# Crystals of space group R3m that contain selenium and their lattice parameter a, band gap and formation energy

For 8 crystals of space group R3m that contain selenium, this entry gives lattice parameter a, band gap and formation energy as obtained from PBE+D3 calculations in SIESTA. Unlike the other columns, the mean atomic mass requires no calculation beyond the formula.

```
crystal   mean atomic mass (u)  a (Å)  band gap (eV)  formation energy (eV/atom)
Hg5Te4Se                   159  4.595          0.000                      -0.181
Hg6PbSe7                   140  4.429          0.000                      -0.292
MgHgTeSe                   108  4.436          0.524                      -0.664
InSe                        97  4.102          0.196                      -0.580
ZnCdTeSe                    96  4.365          0.784                      -0.453
GaInSe2                     86  3.955          0.243                      -0.576
MgZn4Se5                    68  4.073          1.536                      -0.759
MgZnSe2                     62  4.126          1.799                      -0.953
```

In most cases, a crystal whose mean atomic mass is higher also has a larger lattice parameter a. Against the trend, GaInSe2 combines a higher mean atomic mass than MgZnSe2 (86 u versus 62 u) with a smaller lattice parameter a (3.955 Å versus 4.126 Å).